### Fermi velocity, density of states near the Fermi level and lattice parameter a for a set of crystals of space group P4/mmm

The following table contains the Fermi velocity, density of states near the Fermi level and lattice parameter a of 7 crystals of space group P4/mmm. All values are calculated, using SG4 in VASP.

| crystal | mean Fermi velocity (×10⁵ m/s) | DOS within 0.2 eV of the Fermi level (states/eV per atom) | a (Å) |
|---|---|---|---|
| TaAl2Cu | 6.56 | 0.257 | 3.93 |
| NbRhIr2 | 6.09 | 0.412 | 3.87 |
| TaCuIr2 | 5.56 | 0.191 | 3.97 |
| TaCo2Cu | 4.17 | 0.172 | 3.79 |
| Sc2AlGa | 3.96 | 0.420 | 4.72 |
| Sc2ZnGa | 3.49 | 0.668 | 4.68 |
| NbCo2Rh | 3.13 | 0.856 | 3.70 |

The highest density of states near the Fermi level in the table belongs to NbCo2Rh, at 0.856 states/eV per atom. The lowest belongs to TaCo2Cu, at 0.172 states/eV per atom. A higher Fermi velocity generally goes together with a lower density of states near the Fermi level in this table. TaAl2Cu and TaCo2Cu run against this tendency. TaAl2Cu has the higher Fermi velocity of the two (6.56 ×10⁵ m/s against 4.17 ×10⁵ m/s), yet its density of states near the Fermi level is higher (0.257 states/eV per atom against 0.172 states/eV per atom). Taking the 3 crystals that contain tantalum as a group gives a mean density of states near the Fermi level of 0.207 states/eV per atom, compared with 0.589 states/eV per atom for the rest of the table.